# Calculated maximum shift of a host atom and gap between filled and empty levels of point defects in crystals that contain tellurium

Here are the maximum shift of a host atom and gap between filled and empty levels I calculated for 10 point defects in crystals that contain tellurium, using PBEsol as implemented in VASP 6.6.1.

| crystal | crystal structure | defect | max. shift of a host atom (Å) | gap between filled and empty levels (eV) |
|---|---|---|---|---|
| Hg4TeSeS2 | P-4m2 | Hg interstitial, cell of 33 atoms | 2.158 | 0.000 |
| GeBiSbTe4 | – | Bi-on-Te antisite (next to 3 Bi), sheet, cell of 28 atoms | 0.114 | 0.000 |
| Cd4Te3Se | P3m1 | Se vacancy, cell of 31 atoms | 1.009 | 0.561 |
| HfTe3 | – | Te vacancy (next to 4 Hf), sheet, cell of 31 atoms | 0.211 | 0.000 |
| CdTe | wurtzite | Cd interstitial, cell of 37 atoms | 0.131 | 0.149 |
| Mg4TeSe3 | Cm | Se-on-Mg antisite (site 2 of 4), cell of 32 atoms | 0.262 | 1.186 |
| Cd5Te3Se2 | Cm | Se-on-Te antisite (site 2 of 3), cell of 30 atoms | 0.138 | 0.412 |
| MgZnCd3Te5 | Cm | Te interstitial, cell of 31 atoms | 1.418 | 0.986 |
| Cd2TeSe | P-4m2 | Te-on-Se antisite, cell of 32 atoms | 0.135 | 0.455 |
| CdHg3Te4 | R3m | Hg vacancy (site 1 of 3), cell of 31 atoms | 0.325 | 0.000 |

I looked for a link between the gap between filled and empty levels and the maximum shift of a host atom, but within this table there is none that stands out.